The unnamed code was used to compute the Debye temperature and estimated Vickers hardness of 9 crystals that contain indium with PBEsol. The table collects the results. The mean atomic mass is simply worked out from the chemical formula, not from the calculations.

| crystal | structure | elastic Debye temperature (K) | mean atomic mass (u) | estimated Vickers hardness (GPa) |
|---|---|---|---|---|
| In4Sb3P | P-43m | 204.94 | 106.94 | 3.2 |
| Ga2In5Sb7 | R3m | 201.36 | 111.85 | 3.2 |
| GaIn6Sb7 | R3 | 200.19 | 115.07 | 3.2 |
| In2SbAs | Pmm2 | 211.97 | 106.58 | 3.4 |
| In2SbAs | Pmn2_1 | 212.24 | 106.58 | 3.5 |
| Ga2In5As7 | R3m | 252.46 | 88.43 | 4.3 |
| AlInAsP | P3m1 | 322.57 | 61.92 | 5.1 |
| In2BAsP2 | Cm | 348.09 | 62.89 | 6.3 |
| Ga2In5N7 | R3m | 406.47 | 57.97 | 8.9 |

On average, the estimated Vickers hardness is 3.3 GPa for the 5 crystals that contain antimony, and 6.2 GPa for the others. As a rule, the estimated Vickers hardness goes up with the Debye temperature. It is a tendency, not a law.